**Young's modulus, Debye temperature, Poisson's ratio and mean nearest-neighbour distance of crystals that contain niobium, as calculated**

The table below lists 12 crystals that contain niobium with their Young's modulus, Debye temperature, Poisson's ratio and mean nearest-neighbour distance. All of these values come from r2SCAN calculations run in the unnamed code.

\begin{tabular}{lrrrr}
\hline
crystal & Young's modulus (GPa) & elastic Debye temperature (K) & Poisson's ratio & mean nearest-neighbour distance (Å) \\
\hline
NbMo3N4 (P-6m2) & 566.56 & 772.7 & 0.2360 & 2.169 \\
TaNbN2 (P-3m1) & 553.57 & 654.5 & 0.2336 & 2.221 \\
Ti2NbC2N (I4mm) & 502.84 & 884.2 & 0.2089 & 2.128 \\
ZrNb2MoN4 (P-6m2) & 428.84 & 677.6 & 0.2731 & 2.192 \\
NbWSi4 (C2/m) & 403.69 & 643.6 & 0.1709 & 2.635 \\
Hf2Nb2C3 (I4/mmm) & 326.15 & 493.9 & 0.2673 & 2.215 \\
NbMo2 (I4/mmm) & 268.35 & 427.3 & 0.3133 & 2.748 \\
BaNbO3 (cubic perovskite) & 247.48 & 525.7 & 0.2774 & 2.220 \\
Ta2NbP3 (P-3m1) & 237.41 & 411.9 & 0.2844 & 2.517 \\
YNbO4 (P2/c) & 184.36 & 513.9 & 0.3104 & 1.968 \\
Ta4NbMo (C2/m) & 179.85 & 276.9 & 0.3552 & 2.783 \\
BaNbSbO6 (P312) & 100.30 & 358.2 & 0.3191 & 2.073 \\
\hline
\end{tabular}

Roughly speaking, the crystals that have the higher Young's modulus are also the ones with the higher Debye temperature, though there are exceptions. Hf2Nb2C3 and BaNbO3 go against the trend. Hf2Nb2C3 has the higher Young's modulus of the two (326.15 GPa versus 247.48 GPa), but its Debye temperature of 493.9 K is lower than the 525.7 K we get for BaNbO3. For the 4 crystals that contain nitrogen, the Debye temperature averages 747.2 K, compared with 456.4 K for the remaining ones.